For 14 crystals of space group R-3m, the band gaps were calculated with HSE06 using VASP, and the results are collected below. The crystal structures were relaxed with PBEsol before these calculations. The mean atomic mass needs no calculation, since the formula alone fixes it.

```
crystal     mean atomic mass (u)  band gap (eV)
AuPt                         196           0.00
Ni3Pb2S2                      94           0.00
ScGaSb2                       90           0.00
KScTe2                        85           1.53
KNaI2                         79           4.87
CoCu3Pt4O8                    72           0.00
CaSnS2                        56           1.78
CoCu3Pd4O8                    50           0.00
Ba2SrP2O8                     42           7.32
LiInO2                        38           3.94
KScO2                         29           5.37
MgNiO2                        29           4.82
ScZn2Al3O8                    27           5.45
Al4C3                         21           2.19
```

- The band gap mostly falls as the mean atomic mass rises.
- Ba2SrP2O8 and Al4C3 go against this: Ba2SrP2O8 has a mean atomic mass of 42 u and Al4C3 one of 21 u, but the band gap is 7.32 eV for Ba2SrP2O8 and 2.19 eV for Al4C3, so that of Ba2SrP2O8 is larger.
- The same break in the trend shows up for KScTe2 and CoCu3Pd4O8. Although KScTe2 has the higher mean atomic mass of the two (85 u versus 50 u), its band gap (1.53 eV) is larger than that of CoCu3Pd4O8 (0.00 eV).